Calculations with CP2K at the LDA level furnish the band gaps of the 10 crystals of space group Imm2 that contain phosphorus collected in the following table. All structures had been relaxed beforehand at the r2SCAN level. The mean atomic mass requires no calculation, being determined by the composition.

```
crystal     mean atomic mass (u)  band gap (eV)
Al2Ga3P5                   41.80          1.486
Al2InP3                    43.62          1.444
Al2Ga2InP5                 46.31          1.332
Ga5As3P2                   63.53          0.679
Ga2In3P5                   63.88          0.605
In5AsP3N                   75.60          0.000
In3AsP2                    80.22          0.000
In3As2P                    87.55          0.000
In3SbAsP                   95.35          0.000
In5Sb3P2                  100.13          0.000
```

The 3 crystals that contain aluminium have a mean band gap of 1.421 eV, the remainder one of 0.183 eV. The band gap and the mean atomic mass broadly move in opposite directions: where the one is larger, the other is usually lower.

The band gaps obtained with LDA are, as a rule, smaller than those found by experiment. The calculations leave open whether every crystal considered here can be produced, and certain of them are known only as hypothetical structures.